# Crystals of three elements compared by minimum direct gap and effective electron mass

For this comparison I took 6 crystals of three elements and calculated their minimum direct gap and effective electron mass with PBEsol+D3(BJ), using SIESTA 5.4.2. The structures themselves come from an earlier relaxation with PBE.

```
crystal           minimum direct gap (eV)  electron mass (mₑ)
LaClO (P4/nmm)                        4.0                0.86
MgBe3O4 (Cm)                          5.3                0.46
Si3Ge3N8 (C2)                         2.9                0.39
Si7SnC8 (P3m1)                        2.4                0.38
Zn3SiO5 (P4/nmm)                      1.8                0.27
KInSe2 (I-42d)                        1.4                0.27
```

- I see a general tendency for the minimum direct gap to be larger when the effective electron mass is larger. It is a tendency, not a law.
- The rule does not hold for LaClO compared with MgBe3O4. Its effective electron mass is larger (0.86 mₑ versus 0.46 mₑ), but its minimum direct gap is smaller (4.0 eV versus 5.3 eV).
- On average, the effective electron mass is 0.53 mₑ for the 3 crystals that contain oxygen and 0.35 mₑ for the rest.